This table gives calculated values of the formation energy and band gap for 7 crystals of space group P-6 that contain lead. The calculations used PBE and were carried out in Quantum ESPRESSO 7.5. Of the quantities listed, the mean atomic mass alone is taken from the formula and not from the calculations.

```
crystal     formation energy (eV/atom)  band gap (eV)  mean atomic mass (u)
Y3Ag3Si2Pb                     -0.5257            0.0                    95
CdHgPbSe3                      -0.1048            0.0                   126
Si3Pb3N8                        0.1655            0.0                    58
MgHgPbSe3                      -0.3179            0.0                   112
CaHgPbSe3                      -0.5010            0.3                   114
SrHgPbSe3                      -0.5347            0.7                   122
BaHgPbSe3                      -0.5653            0.9                   130
```

The band gap and the formation energy vary largely in opposite directions: a larger band gap usually coincides with a lower formation energy. One deviation concerns CaHgPbSe3 and Y3Ag3Si2Pb. The band gap is larger for CaHgPbSe3, at 0.3 eV against 0.0 eV, but the formation energy of CaHgPbSe3, -0.5010 eV/atom, is higher than that of Y3Ag3Si2Pb, -0.5257 eV/atom. The highest formation energy in the table belongs to Si3Pb3N8, with 0.1655 eV/atom. The lowest formation energy is that of BaHgPbSe3, with -0.5653 eV/atom.